## Point defects in crystals that contain tungsten: calculated defect formation energy, maximum shift of a host atom and outward shift of the neighbours

Calculations with PBE+D3(BJ) in GPAW provided the defect formation energy, maximum shift of a host atom and outward shift of the neighbours of 12 point defects in crystals that contain tungsten, which are listed in the table below.

| crystal | crystal structure | defect | defect formation energy (eV) | max. shift of a host atom (Å) | mean outward shift of neighbours (Å) |
|---|---|---|---|---|---|
| W3MoSe6S2 | P3m1 | Se vacancy (site 3 of 6), cell of 35 atoms | 3.01 | 0.09 | -0.1 |
| W3MoSe8 | Pmm2 | W vacancy (site 2 of 3), cell of 23 atoms | 4.86 | 0.05 | 0.0 |
| NbW3Se3S5 | Cm | S-on-Se antisite (next to 3 W), cell of 24 atoms | -0.54 | 0.04 | 0.0 |
| W4Se3S5 | Pm | W vacancy (site 2 of 4), cell of 23 atoms | 4.81 | 0.49 | 0.0 |
| TaVW2Se8 | Pmm2 | W vacancy (site 1 of 2), cell of 23 atoms | 4.67 | 0.06 | 0.0 |
| W2Se3S | P-6m2 | Se-on-W antisite (site 1 of 3), cell of 36 atoms | 4.89 | 0.18 | 0.1 |
| WMo3Se2S6 | Cm | S vacancy (site 3 of 6), cell of 23 atoms | 3.36 | 0.04 | 0.0 |
| TaWSe2S2 | P3m1 | Ta vacancy, cell of 23 atoms | 4.43 | 0.15 | 0.0 |
| WMo3Se3S5 | P3m1 | Se vacancy (site 2 of 3), cell of 35 atoms | 2.77 | 0.04 | 0.0 |
| TaWSe4 | P-6m2 | Ta vacancy, cell of 23 atoms | 4.00 | 0.09 | 0.0 |
| NbWMo2S8 | P3m1 | Mo vacancy (site 1 of 2), cell of 35 atoms | 6.90 | 0.10 | 0.1 |
| WMoSe4 | P-3m1 | Se-on-Mo antisite, cell of 36 atoms | 4.89 | 0.20 | 0.2 |

The W vacancy in W4Se3S5 and the Se-on-W antisite in W2Se3S have nearly the same defect formation energy, 4.81 eV and 4.89 eV, but clearly different values of maximum shift of a host atom, 0.49 Å and 0.18 Å. A crystal with a higher defect formation energy usually also has a larger maximum shift of a host atom, with some exceptions. The trend does not hold for the Mo vacancy in NbWMo2S8 and the W vacancy in W4Se3S5. Although the defect formation energy of the Mo vacancy in NbWMo2S8 is higher, at 6.90 eV compared with 4.81 eV, its maximum shift of a host atom is smaller: 0.10 Å against 0.49 Å.

Only neutral defects are considered, and their energies assume atoms exchanged with the pure elements.